## Crystals of space group Pm that contain silicon: Poisson's ratio and transverse speed of sound

Calculations with MACE-MPA-0 in MACE gave the Poisson's ratio and transverse speed of sound of the 10 crystals of space group Pm that contain silicon in this table. The formula alone fixes the mean atomic mass, so it is not a result of the calculations.

| crystal | mean atomic mass (u) | Poisson's ratio | transverse speed of sound (km/s) |
|---|---|---|---|
| PtIr3Si2Ge2 | 122 | 0.319 | 2.474 |
| Pt7IrSi8 | 111 | 0.339 | 2.424 |
| NiPtSiGe | 89 | 0.325 | 2.431 |
| Ni2PdPtSi2Ge2 | 78 | 0.321 | 2.524 |
| Ni3PtSi2Ge2 | 72 | 0.311 | 2.712 |
| ZrNi2PtSi4 | 65 | 0.368 | 2.368 |
| Co3NiSiGe | 56 | 0.323 | 3.151 |
| CoNi3Si3Ge | 49 | 0.303 | 3.328 |
| Ti7IrSi8 | 47 | 0.284 | 3.691 |
| Si5SnN8 | 27 | 0.288 | 4.761 |

As a tendency, the transverse speed of sound is lower where the Poisson's ratio is higher. Co3NiSiGe and PtIr3Si2Ge2 go against it. Although the Poisson's ratio of Co3NiSiGe (0.323) is higher than that of PtIr3Si2Ge2 (0.319), its transverse speed of sound (3.151 km/s) is higher than the 2.474 km/s of PtIr3Si2Ge2.